# Calculated lattice parameter a, bulk modulus and transverse speed of sound of crystals of space group Fm-3m that contain niobium

For each of 6 crystals of space group Fm-3m that contain niobium, the lattice parameter a, bulk modulus and transverse speed of sound were calculated with PBE using CP2K 2026.2 and are given in the table below.

\begin{tabular}{lrrr}
\hline
crystal & a (Å) & bulk modulus (GPa) & transverse speed of sound (km/s) \\
\hline
Mg7Nb & 8.862 & 48 & 3.353 \\
K2TaNbO6 & 8.045 & 181 & 4.575 \\
TaNb3 & 6.641 & 175 & 1.943 \\
K2NbBiO6 & 8.298 & 96 & 3.963 \\
K2NbSbO6 & 8.101 & 149 & 4.738 \\
Ta3Nb & 6.630 & 188 & 2.076 \\
\hline
\end{tabular}

Most crystals with a larger lattice parameter a show a lower bulk modulus. Compare K2TaNbO6 and TaNb3. The lattice parameter a is 8.045 Å for K2TaNbO6 and 6.641 Å for TaNb3, and the bulk modulus is 181 GPa for K2TaNbO6 and 175 GPa for TaNb3. The crystal with the larger lattice parameter a thus has the higher bulk modulus, against the tendency.